**A table of mean nearest-neighbour distance, density and formation energy for crystals of space group Fd-3m**

The table below lists the mean nearest-neighbour distance, density and formation energy of 11 crystals of space group Fd-3m, all calculated with PBE in VASP.

```
crystal   mean nearest-neighbour distance (Å)  density (g/cm³)  formation energy (eV/atom)
AuO2                                   2.1221              7.6                       0.276
Pb2Sb2O7                               2.1345              8.0                      −1.299
CsOs2S6                                2.4867              5.2                      −0.097
NbVC2                                  2.1450              6.9                      −0.515
CuO2                                   1.9457              4.5                      −0.047
CsW2C6                                 2.2732              5.0                       1.598
AgO2                                   2.1071              4.9                       0.401
Nb2Pb2O7                               2.1038              7.5                      −2.160
CsTe2O6                                2.1401              5.5                      −1.196
AlIn                                   3.1612              5.3                       0.188
Ti2C                                   2.1071              4.4                      −0.701
```

We find no obvious pattern linking the mean nearest-neighbour distance to the formation energy across the table. Between CuO2, at 1.9457 Å, and AlIn, at 3.1612 Å, lie the mean nearest-neighbour distances of all the other crystals.